This table holds calculated density, longitudinal speed of sound and volume per atom for 15 crystals of space group R3, obtained with MACE-MPA-0 in MACE 0.3.16.

```
crystal,density (g/cm³),longitudinal speed of sound (km/s),volume per atom (Å³)
Nb3CoAgMo3,9.433,5.37,16.14
Pd3PtSi4,9.065,3.94,14.35
Hf2ZnCdO6,8.272,4.77,12.66
Co3PdSi4,7.120,6.95,11.53
LiNbAgBiO6,6.628,4.89,12.84
NaTiSnBiO6,6.466,5.72,12.70
ZnCuGe2O6,6.171,6.76,9.96
Li4TaV2BiO12,5.577,5.36,10.59
MgTeO,5.210,3.62,17.84
LaYAl2O6,5.210,6.79,12.04
Sc2AlInO6,4.790,7.71,11.36
Mg2TiSnO6,4.608,7.42,11.21
Mg2ZrTiO6,4.160,7.69,11.32
TiAl3O6,4.071,9.44,9.17
Li16TaNbP8O,2.498,5.97,15.97
```

Crystals with a higher longitudinal speed of sound mostly had a smaller volume per atom. A counterexample was LaYAl2O6 compared with Li4TaV2BiO12. Its longitudinal speed of sound of 6.79 km/s exceeded the 5.36 km/s of Li4TaV2BiO12, but its volume per atom of 12.04 Å³ was larger than the 10.59 Å³ of Li4TaV2BiO12. A close match in longitudinal speed of sound between Nb3CoAgMo3 and Li4TaV2BiO12, 5.37 km/s and 5.36 km/s, did not carry over to the volume per atom, which was 16.14 Å³ and 10.59 Å³. Across the table, the 3 crystals that contain aluminium had a mean longitudinal speed of sound of 7.98 km/s, and the others one of 5.71 km/s.